Calculated density, formation energy and mean nearest-neighbour distance for 19 crystals that contain lanthanum are tabulated here. Method: r2SCAN, program: VASP 6.6.1. Unlike the other columns, the mean atomic mass needs no calculation: the formula fixes it.

```
crystal    structure  mean atomic mass (u)  density (g/cm³)  formation energy (eV/atom)  mean nearest-neighbour distance (Å)
La5In3      P6_3/mcm                   130            6.167                       -0.49                                 3.34
La2PN         P4/mmm                    81            5.679                       -1.41                                 2.87
Ca2LaGeP        P4mm                    65            3.230                       -0.62                                 2.80
La2InNi2      P4/mbm                   102            7.524                       -0.46                                 2.80
La4AsN3        Pm-3m                    84            6.417                       -1.31                                 2.79
LaCu            Pnma                   101            6.831                       -0.17                                 2.78
La2CdS4       spinel                    74            4.258                       -1.93                                 2.70
La2BiN        P4/nmm                   125            7.470                       -1.53                                 2.63
LaO        rock salt                    77            7.564                       -3.12                                 2.57
LaNi2As2      I4/mmm                    81            7.834                       -0.92                                 2.54
Ba2LaNbO6     P4/mmm                    60            5.988                       -3.10                                 2.28
CsLaTi2O6     P4/mmm                    46            6.091                       -3.25                                 2.14
La2TiVO6       Fm-3m                    47            6.472                       -3.43                                 2.11
LaYTi2O6      P4/mmm                    42            5.876                       -3.41                                 2.10
LaY2AlO6          R3                    44            5.391                       -3.57                                 2.06
LaAl2BiO6        R32                    50            7.638                       -2.99                                 2.01
La2TaNbO8         P2                    57            6.823                       -3.52                                 2.00
LaYAl2O6       I-42m                    38            5.979                       -3.66                                 2.00
LaY2Al3O9         Cm                    36            4.932                       -3.42                                 1.90
```

As a rule, though not without exceptions, a crystal with a larger mean nearest-neighbour distance also has a higher formation energy. La2PN and LaCu run against this: La2PN has the larger mean nearest-neighbour distance (2.87 Å against 2.78 Å), yet its formation energy is lower, -1.41 eV/atom against -0.17 eV/atom.

With almost equal mean nearest-neighbour distance, 2.57 Å for LaO and 2.54 Å for LaNi2As2, the two still differ clearly in formation energy, at -3.12 eV/atom and -0.92 eV/atom. The mean formation energy is -3.35 eV/atom among the 10 crystals that contain oxygen and -0.98 eV/atom among the rest. Of all entries, LaCu has the highest formation energy at -0.17 eV/atom, while LaYAl2O6 has the lowest at -3.66 eV/atom.